For 11 antimony-doped crystals that contain oxygen we have calculated the change in volume per atom and distance to the site's neighbours with PET-OMAD-S, using UPET, and the results are collected in the following table.

```
crystal	crystal structure	defect	change in volume (%)	mean distance to neighbours (Å)
SnSiO4	Cmmm	Sb-doped, cell of 24 atoms	0.3	2.0224
TiCd2SnO6	R3	Sb-doped, cell of 40 atoms	0.7	2.2959
Ta2O2F3	C2/c	Sb-doped, cell of 28 atoms	1.4	2.4383
ZnGeO3	R-3	Sb-doped, cell of 40 atoms	2.2	2.0088
RuO2	P4_2/mnm	Sb-doped, cell of 24 atoms	2.3	2.0140
NbO	Pm-3m	Sb-doped, cell of 24 atoms	2.5	2.2316
ZnO	rock salt	Sb-doped, cell of 54 atoms	2.8	2.2577
Ba2Nb5O9	P4/mmm	Sb-doped, cell of 32 atoms	3.5	2.2535
Mg2ZnCdO4	P4mm	Sb-doped, cell of 32 atoms	3.9	2.3092
GeSnO4	Cmmm	Sb-doped, cell of 24 atoms	4.0	2.0275
MgZnO2	C2/m	Sb-doped, cell of 24 atoms	7.1	2.2855
```

The distance to the site's neighbours spans a range from 2.0088 Å for Sb-doped ZnGeO3 up to 2.4383 Å for Sb-doped Ta2O2F3. If one sorts the table by distance to the site's neighbours, the change in volume per atom shows no clear pattern along the list. For Sb-doped TiCd2SnO6 the distance to the site's neighbours is 2.2959 Å, for Sb-doped MgZnO2 it is 2.2855 Å, hardly different. The change in volume per atom of the two, 0.7 % and 7.1 %, differs clearly.